The table below lists the volume per atom and density of 14 crystals with the rock-salt structure, calculated with revPBE in the unnamed code. The values of the mean atomic mass derive from the formula of each crystal, not from the calculations.

```
crystal	volume per atom (Å³)	mean atomic mass (u)	density (g/cm³)
HfB	14.32	94.7	11.0
PbSe	30.86	143.1	7.7
InAs	24.32	94.9	6.5
LaTe	34.84	133.3	6.4
LaSe	29.01	108.9	6.2
SnSe	28.49	98.8	5.8
BaO	22.23	76.7	5.7
ZrS	18.11	61.6	5.7
TlBr	41.95	142.1	5.6
LaS	25.91	85.5	5.5
GeSe	23.21	75.8	5.4
MnO	11.42	35.5	5.2
ScAs	21.05	59.9	4.7
BaS	34.18	84.7	4.1
```

The mean atomic mass tends to be higher where the volume per atom is larger, although the trend is not strict. One departure from the trend involves GeSe and HfB: GeSe has the larger volume per atom of the two (23.21 Å³ versus 14.32 Å³) but the lower mean atomic mass (75.8 u versus 94.7 u). Down the group, the volume per atom increases at each step: GeSe 23.21 Å³, SnSe 28.49 Å³, PbSe 30.86 Å³. For LaTe and BaS, the volume per atom is almost equal (34.84 Å³ and 34.18 Å³), but the mean atomic mass is 133.3 u and 84.7 u, respectively.